This table brings together 7 crystals of space group P4/mmm and reports their density, volume per atom, formation energy and density of states near the Fermi level, which we compute with rev-vdW-DF2 in VASP.

```
crystal    density (g/cm³)  volume per atom (Å³)  formation energy (eV/atom)  DOS within 0.2 eV of the Fermi level (states/eV per atom)
Nb2AgRu               9.85                  16.6                       0.026                                                        0.9
Hg3SnS4               8.08                  21.8                      -0.231                                                        0.3
Cd4TeSe3              6.90                  24.5                      -0.415                                                        0.3
Al4Ni3Rh              6.51                  12.3                      -0.752                                                        0.5
CdCuO2                7.38                  11.7                      -0.841                                                        0.2
MnSiF6                2.80                  14.6                      -2.635                                                        0.1
LuAl2InO6             7.32                  10.0                      -2.709                                                        0.1
```

The formation energy and the density of states near the Fermi level mostly rise together in this table. Hg3SnS4 and Al4Ni3Rh run against this trend: Hg3SnS4 has the higher formation energy (-0.231 eV/atom against -0.752 eV/atom), yet its density of states near the Fermi level is lower, 0.3 states/eV per atom against 0.5 states/eV per atom.